Using optB86b-vdW in VASP 6.6.1, we calculated the effective hole mass, minimum direct gap and effective electron mass of 10 crystals that contain sulfur, and the results are listed below. For the record, PBE+D3(BJ) was used to relax the crystal structures before these values were calculated.

<table>
<tr><th>crystal</th><th>hole mass (mₑ)</th><th>minimum direct gap (eV)</th><th>electron mass (mₑ)</th></tr>
<tr><td>YBiSe2S (R3m)</td><td>0.84</td><td>1.18</td><td>0.273</td></tr>
<tr><td>MoSeS (R3m)</td><td>0.76</td><td>1.65</td><td>0.585</td></tr>
<tr><td>SnS2 (CdI2 type)</td><td>0.66</td><td>1.63</td><td>0.382</td></tr>
<tr><td>HfS2 (CdI2 type)</td><td>0.63</td><td>1.76</td><td>0.553</td></tr>
<tr><td>ZrS2 (CdI2 type)</td><td>0.60</td><td>1.38</td><td>0.568</td></tr>
<tr><td>PtSnS4 (P2/m)</td><td>0.49</td><td>1.05</td><td>0.529</td></tr>
<tr><td>ZrHf3Se2S6 (Pm)</td><td>0.40</td><td>0.65</td><td>0.469</td></tr>
<tr><td>Ga3InSe2S2 (P3m1)</td><td>0.28</td><td>0.91</td><td>0.135</td></tr>
<tr><td>Ga3InSe3S (P3m1)</td><td>0.24</td><td>0.68</td><td>0.114</td></tr>
<tr><td>BiSbTe2S (R3m)</td><td>0.16</td><td>0.50</td><td>0.225</td></tr>
</table>

A larger effective hole mass mostly comes with a larger minimum direct gap in this table, though not in every case. Counterexample: YBiSe2S, effective hole mass 0.84 mₑ, minimum direct gap 1.18 eV, against HfS2, effective hole mass 0.63 mₑ, minimum direct gap 1.76 eV. The effective hole mass is larger for YBiSe2S, the minimum direct gap smaller.